For 12 point defects in crystals that contain hafnium I ran PET-OMat-S calculations in UPET 0.3.1. The table shows the resulting outward shift of the neighbours and maximum shift of a host atom.

| crystal | crystal structure | defect | mean outward shift of neighbours (Å) | max. shift of a host atom (Å) |
|---|---|---|---|---|
| HfTi7Si8 | Pm | Ti vacancy (site 1 of 7), cell of 31 atoms | -0.1 | 0.117 |
| Hf2Ti5N7 | C2/m | N vacancy (site 4 of 4), cell of 27 atoms | 0.1 | 0.099 |
| ZrHfC2 | R-3m | Hf-on-Zr antisite, cell of 28 atoms | 0.0 | 0.014 |
| HfO2 | P4_2/nmc | Hf vacancy, cell of 23 atoms | 0.2 | 0.208 |
| ZrHfSi2O8 | I-4m2 | Si vacancy (site 1 of 2), cell of 35 atoms | 0.1 | 0.118 |
| Zr3HfO8 | Amm2 | Zr vacancy (site 1 of 2), cell of 23 atoms | 0.2 | 0.197 |
| HfTiV2O8 | Cmm2 | V vacancy (site 1 of 2), cell of 23 atoms | 0.2 | 0.295 |
| HfTi4N5 | C2/m | N vacancy (next to 2 Hf and 4 Ti), cell of 29 atoms | 0.1 | 0.109 |
| HfMoC | P3m1 | Hf vacancy, cell of 26 atoms | 0.1 | 0.108 |
| HfTiO4 | I-4m2 | Hf vacancy, cell of 29 atoms | 0.2 | 0.420 |
| HfTa3C4 | Pm-3m | Hf-on-Ta antisite, cell of 32 atoms | 0.0 | 0.025 |
| Hf2Ti2C3N | R3m | C-on-N antisite, cell of 32 atoms | 0.0 | 0.015 |

I get the largest maximum shift of a host atom for the Hf vacancy in HfTiO4, 0.420 Å, and the smallest maximum shift of a host atom for the Hf-on-Zr antisite in ZrHfC2, 0.014 Å. As a rough trend, the entries with a larger outward shift of the neighbours also have a larger maximum shift of a host atom. I'd point to the N vacancy in Hf2Ti5N7 and the Ti vacancy in HfTi7Si8 as one exception. The outward shift of the neighbours is 0.1 Å for the N vacancy in Hf2Ti5N7 and -0.1 Å for the Ti vacancy in HfTi7Si8, while the maximum shift of a host atom is 0.099 Å for the N vacancy in Hf2Ti5N7 and 0.117 Å for the Ti vacancy in HfTi7Si8, so the maximum shift of a host atom of the N vacancy in Hf2Ti5N7 is smaller despite its larger outward shift of the neighbours. Taking only the 5 crystals that contain oxygen, the average maximum shift of a host atom is 0.248 Å. The remaining crystals average 0.070 Å.